Consider the 9 crystals of three elements in the table below, whose density and Young's modulus have been obtained from LDA calculations run in CP2K.

| crystal | structure | density (g/cm³) | Young's modulus (GPa) |
|---|---|---|---|
| MgSiN2 | P3m1 | 3.12 | 225.4 |
| Al4Se3S | P3m1 | 3.37 | 47.0 |
| ZrTiAl6 | P4/nmm | 3.97 | 218.1 |
| Si5GeSn2 | Amm2 | 4.10 | 126.0 |
| Al3Sb2As | P3m1 | 4.20 | 87.9 |
| Al2InAs3 | Imm2 | 4.56 | 95.0 |
| Zn5Te2S3 | R3m | 5.12 | 81.3 |
| Ge2Se3S | P3m1 | 5.49 | 52.9 |
| InBN2 | P-4m2 | 6.53 | 309.4 |

In this set of crystals, knowing the density tells us little about the Young's modulus. Of all the crystals in the table, InBN2 has the highest density, 6.53 g/cm³, and MgSiN2 the lowest, 3.12 g/cm³.